### Computed volume per atom, degree of spin polarisation near the Fermi level and net spin moment per atom for crystals that contain iron

I calculated the volume per atom, degree of spin polarisation near the Fermi level and net spin moment per atom of 7 crystals that contain iron with PBEsol, running VASP, and set out the values in the table below.

```json
[
  {"crystal": "MnFe2PtB4", "structure": "Pm", "volume per atom (Å³)": 8.53, "degree of spin polarisation (%)": 72, "net moment per atom (μB)": 0.44},
  {"crystal": "TlFeAg2S4", "structure": "I-4", "volume per atom (Å³)": 22.17, "degree of spin polarisation (%)": 11, "net moment per atom (μB)": 0.47},
  {"crystal": "SrZrFe2O6", "structure": "Imm2", "volume per atom (Å³)": 10.75, "degree of spin polarisation (%)": 76, "net moment per atom (μB)": 0.59},
  {"crystal": "FeNi4Pd2Pt", "structure": "P4mm", "volume per atom (Å³)": 12.26, "degree of spin polarisation (%)": 52, "net moment per atom (μB)": 0.80},
  {"crystal": "Mn2Fe2Ni3Pt", "structure": "Amm2", "volume per atom (Å³)": 11.84, "degree of spin polarisation (%)": 18, "net moment per atom (μB)": 1.74},
  {"crystal": "Fe5Co2Ni3", "structure": "P2/m", "volume per atom (Å³)": 10.77, "degree of spin polarisation (%)": 40, "net moment per atom (μB)": 1.74},
  {"crystal": "Mn3FeNi4", "structure": "P4/mmm", "volume per atom (Å³)": 11.59, "degree of spin polarisation (%)": 48, "net moment per atom (μB)": 2.03}
]
```

- There is a tendency, though not a strict one, for the volume per atom to decrease as the degree of spin polarisation near the Fermi level increases.
- A counterexample: FeNi4Pd2Pt (degree of spin polarisation near the Fermi level 52 %, volume per atom 12.26 Å³) and Fe5Co2Ni3 (degree of spin polarisation near the Fermi level 40 %, volume per atom 10.77 Å³). The degree of spin polarisation near the Fermi level of FeNi4Pd2Pt is higher, yet its volume per atom is larger.
- Of the crystals in the table, TlFeAg2S4 has the largest volume per atom, 22.17 Å³, and MnFe2PtB4 the smallest, 8.53 Å³.

Some of these crystals exist only on paper, and calculations of this kind cannot settle whether all of them can be made.